Effective electron mass and band gap of crystals that contain yttrium from calculation

This table holds calculated values, not measured ones: the effective electron mass and band gap of 6 crystals that contain yttrium, obtained with BLYP in VASP 6.6.1. For the structures themselves I relied on a prior relaxation with PBE. Unlike the other columns, the mean atomic mass follows from the formula alone.

| crystal | structure | electron mass (mₑ) | band gap (eV) | mean atomic mass (u) |
|---|---|---|---|---|
| YAl10InN12 | P-1 | 0.511 | 3.6 | 27 |
| LaY3Al4O12 | Im-3m | 0.531 | 3.1 | 35 |
| La3YAl4O12 | Im-3m | 0.644 | 3.5 | 40 |
| Y2BiSbO7 | Imma | 0.709 | 2.7 | 56 |
| Y2NbBiO7 | Imma | 0.773 | 2.2 | 54 |
| Y2TaBiO7 | Imma | 0.792 | 2.2 | 62 |

The largest effective electron mass in the table belongs to Y2TaBiO7, at 0.792 mₑ, and the smallest to YAl10InN12, at 0.511 mₑ. A higher mean atomic mass usually goes with a larger effective electron mass here. Y2BiSbO7 and Y2NbBiO7 go against this: with 56 u against 54 u, Y2BiSbO7 has the higher mean atomic mass, while its effective electron mass (0.709 mₑ) is smaller than that of Y2NbBiO7 (0.773 mₑ).